**Crystals of the CsCl type: longitudinal speed of sound, transverse speed of sound, elastic constant C44 and lattice parameter a**

The following table gives calculated values of longitudinal speed of sound, transverse speed of sound, elastic constant C44 and lattice parameter a for 8 crystals of the CsCl type. All values were obtained with MACE-MPA-0 in MACE 0.3.16.

```
crystal  longitudinal speed of sound (km/s)  transverse speed of sound (km/s)  C44 (GPa)  a (Å)
AlRh                                   6.55                              3.61        117  3.001
RuGe                                   5.92                              2.85         64  3.025
GaCo                                   5.60                              2.93        105  2.882
GaRu                                   5.49                              2.93         85  3.038
CoGe                                   4.95                              1.83         36  2.879
ScAg                                   4.34                              2.33         46  3.445
HfCo                                   4.15                              2.07         55  3.148
YHg                                    3.19                              1.60         32  3.729
```

- AlRh stands at the upper end of the range, with a transverse speed of sound of 3.61 km/s, and YHg at the lower end, with 1.60 km/s.
- The table shows a broad tendency for the transverse speed of sound to follow the elastic constant C44: where the elastic constant C44 is higher, the transverse speed of sound is usually higher too.
- One departure concerns HfCo and ScAg. With an elastic constant C44 of 55 GPa, HfCo exceeds ScAg (46 GPa), while its transverse speed of sound, at 2.07 km/s, is lower than that of ScAg, at 2.33 km/s.